**Results for palladium-doped crystals: distance to the site's neighbours and change in volume per atom**

In this round I calculated distance to the site's neighbours and change in volume per atom for 18 palladium-doped crystals using UPET with PET-OMat-S, and I list the values here.

```
crystal   crystal structure                      defect  mean distance to neighbours (Å)  change in volume (%)
YGa5Co               P4/mmm  Pd-doped, cell of 28 atoms                             2.59                   2.2
Co3W               P6_3/mmc  Pd-doped, cell of 24 atoms                             2.59                   2.0
FeCo4Ni4             I4/mmm  Pd-doped, cell of 27 atoms                             2.54                   1.9
YNiC2                  Amm2  Pd-doped, cell of 32 atoms                             2.08                   1.7
Ni7Pt                 Fm-3m  Pd-doped, cell of 32 atoms                             2.59                   1.2
LaNi5                P6/mmm  Pd-doped, cell of 36 atoms                             2.57                   1.1
AlCu                   C2/m  Pd-doped, cell of 30 atoms                             2.64                   1.0
TiO2                   Pbcn  Pd-doped, cell of 24 atoms                             2.02                   0.5
BaPtSi3                I4mm  Pd-doped, cell of 25 atoms                             2.52                   0.2
PtS                P4_2/mmc  Pd-doped, cell of 32 atoms                             2.34                   0.1
AlPt3                I4/mcm  Pd-doped, cell of 32 atoms                             2.78                  −0.1
FePt3                P4/mmm  Pd-doped, cell of 32 atoms                             2.76                  −0.1
NiPt                   R-3m  Pd-doped, cell of 32 atoms                             2.67                  −0.1
Pt                      fcc  Pd-doped, cell of 27 atoms                             2.80                  −0.1
Au3Pt5               I4/mmm  Pd-doped, cell of 32 atoms                             2.83                  −0.5
Ta                      bcc  Pd-doped, cell of 32 atoms                             2.86                  −0.5
Li2AuGe               F-43m  Pd-doped, cell of 32 atoms                             2.65                  −1.1
CdTe            zinc blende  Pd-doped, cell of 32 atoms                             2.67                  −1.6
```

I see a general tendency for a larger change in volume per atom to go with a smaller distance to the site's neighbours. The trend fails for Pd-doped YGa5Co and Pd-doped TiO2. Pd-doped YGa5Co leads in change in volume per atom, 2.2 % to 0.5 %, and yet its distance to the site's neighbours of 2.59 Å is larger than the 2.02 Å of Pd-doped TiO2. Pd-doped Co3W and Pd-doped PtS break the tendency as well. In my results Pd-doped Co3W has the larger change in volume per atom, 2.0 % against 0.1 % for Pd-doped PtS, while its distance to the site's neighbours of 2.59 Å is larger than the 2.34 Å I obtained for Pd-doped PtS. Pd-doped YGa5Co comes out with the largest change in volume per atom in the table, 2.2 %, while the smallest change in volume per atom, −1.6 %, belongs to Pd-doped CdTe. Averaged over the 3 crystals that contain cobalt, the change in volume per atom is 2.0 %. For the rest it is 0.1 %.